Table of mean nearest-neighbour distance and band gap: crystals of space group R3m

For this sheet I ran PBE calculations in the unnamed plane-wave code on 9 crystals of space group R3m. The table gives the resulting mean nearest-neighbour distance and band gap. The mean atomic mass is not a result of my calculations. It follows directly from the formula.

```
crystal     mean nearest-neighbour distance (Å)  band gap (eV)  mean atomic mass (u)
GaIn4Bi5                                  2.914          0.000                157.39
MnCdTe2                                   2.771          0.407                105.64
TaWSiC                                    2.280          0.000                101.22
MgCdTe2                                   2.832          1.238                 97.98
AlGa3As2P2                                2.410          0.875                 55.99
KTaO3                                     2.132          2.318                 53.61
SrZrO3                                    2.178          3.492                 45.37
FeNiRu2Si8                                2.361          0.000                 45.11
TiSi8SnC10                                1.911          0.000                 25.57
```

Averaged over the 3 crystals that contain silicon, the band gap is 0.000 eV. The remaining crystals average 1.388 eV. No clear tendency links the band gap to the mean nearest-neighbour distance among these crystals.

Measured band gaps are usually larger than those calculated with PBE.